### Calculated formation energy, density, mean nearest-neighbour distance and maximum atomic spin moment for crystals that contain chromium

This entry collects formation energy, density, mean nearest-neighbour distance and maximum atomic spin moment of 14 crystals that contain chromium. We calculated everything with rev-vdW-DF2, using VASP 6.6.1.

```
crystal     structure  formation energy (eV/atom)  density (g/cm³)  mean nearest-neighbour distance (Å)  max. spin moment of an atom (μB)
CrSbI           P-6m2                      0.0530            5.803                                 2.78                               3.7
CrPI            P-6m2                     -0.0902            4.822                                 2.53                               3.6
CrPSe4           C2/m                     -0.2300            4.767                                 2.29                               2.8
CrPSe3           C2/m                     -0.2340            4.876                                 2.39                               2.7
Cr2TeSe2          R3m                     -0.2929            6.083                                 2.58                               3.0
CrPtSe4          P2/m                     -0.3786            7.637                                 2.51                               2.7
CrSe2           Fd-3m                     -0.4121            5.734                                 2.48                               2.5
Cr2TeI2O         Pmm2                     -0.5337            5.488                                 2.46                               3.3
Cr4Te3Cl4O       Pmm2                     -0.6932            4.612                                 2.37                               3.3
CrBiS2Br2        Pmm2                     -0.6963            5.024                                 2.59                               3.0
HfCrTe2S2        P2/m                     -0.7835            6.546                                 2.54                               2.6
Cr2TeCl2O        Pmm2                     -0.8302            3.945                                 2.24                               3.6
MnCrBr3Cl3         R3                     -1.0567            3.864                                 2.41                               3.6
Cr4S3Cl4O        Pmm2                     -1.0789            3.368                                 2.30                               3.0
```

Of all crystals in the table, CrSbI has the largest mean nearest-neighbour distance (2.78 Å) and Cr2TeCl2O the smallest mean nearest-neighbour distance (2.24 Å). Density and mean nearest-neighbour distance tend to go up together here: where the density is higher, the mean nearest-neighbour distance is mostly larger as well. Not every pair follows it. For CrPtSe4 the density is 7.637 g/cm³ and for CrBiS2Br2 it is 5.024 g/cm³, but the mean nearest-neighbour distance of CrPtSe4 (2.51 Å) is smaller than that of CrBiS2Br2 (2.59 Å).